Point defects in crystals that contain titanium: change in volume per atom, distance to the site's neighbours and density of states near the Fermi level

The change in volume per atom, distance to the site's neighbours and density of states near the Fermi level shown for the following 11 point defects in crystals that contain titanium were obtained by calculation, with PBEsol as the method and VASP 6.6.1 as the code.

| crystal | crystal structure | defect | change in volume (%) | mean distance to neighbours (Å) | DOS within 0.4 eV of the Fermi level (states/eV per atom) |
|---|---|---|---|---|---|
| TiRuPb2O6 | I4/m | 8.33% F | 2.183 | 2.12 | 0.3 |
| Ti6P5C | P2/m | 10% O | -3.339 | 2.27 | 0.6 |
| TiN | rock salt | S-doped, cell of 32 atoms | 3.747 | 2.31 | 0.4 |
| TiNbSi4 | Amm2 | Hf-doped, cell of 30 atoms | 1.488 | 2.70 | 0.4 |
| Ti5C2N3 | I4/mmm | 10% Hf | 2.695 | 2.16 | 0.3 |
| TiBeNi2 | P4/mmm | 12.5% W | 0.038 | 2.60 | 0.6 |
| ZrTi2N3 | P-3m1 | Bi-doped, cell of 24 atoms | 3.318 | 2.36 | 0.4 |
| HfTiCN | R3m | 25% O | 0.336 | 2.26 | 0.3 |
| TiAg | P4/nmm | 6.25% In | 0.778 | 2.92 | 0.6 |
| TiTaAl2 | Pmmm | Mo-doped, cell of 32 atoms | -0.593 | 2.81 | 0.7 |
| Ti3Nb3Al2C4 | P3m1 | 8.33% N | -0.506 | 2.15 | 0.3 |

On the whole, the density of states near the Fermi level and the distance to the site's neighbours rise together: a higher density of states near the Fermi level mostly goes with a larger distance to the site's neighbours. Compare Ti6P5C with 10% O with Hf-doped TiNbSi4: the density of states near the Fermi level is 0.6 states/eV per atom for Ti6P5C with 10% O and 0.4 states/eV per atom for Hf-doped TiNbSi4, so Ti6P5C with 10% O has the higher density of states near the Fermi level. Its distance to the site's neighbours, however, is smaller, 2.27 Å against 2.70 Å. Of the crystals listed, 4 contain carbon. Their mean distance to the site's neighbours is 2.21 Å, compared with 2.55 Å for the others.